### Crystals of two elements: volume per atom, Fermi velocity and bulk modulus

Each row is one of 6 crystals of two elements. The columns give the volume per atom, Fermi velocity and bulk modulus. These were calculated in CP2K 2026.2 with PBE.

```
crystal,volume per atom (Å³),mean Fermi velocity (×10⁵ m/s),bulk modulus (GPa)
GePb (zinc blende),33.706,7.796,36.3
AgPt (P4/mmm),16.556,5.416,159.0
PtSi (zinc blende),20.064,9.350,123.0
Al3Ir (Pmm2),14.633,4.892,145.6
NbV (CsCl type),15.944,4.065,175.1
InAs (NiAs type),24.323,7.455,59.2
```

Crystals with a higher bulk modulus mostly have a smaller volume per atom. One exception is AgPt. It has a higher bulk modulus than Al3Ir (159.0 GPa against 145.6 GPa), but a larger volume per atom (16.556 Å³ against 14.633 Å³). The largest value of the volume per atom is 33.706 Å³, for GePb. The smallest is 14.633 Å³, for Al3Ir.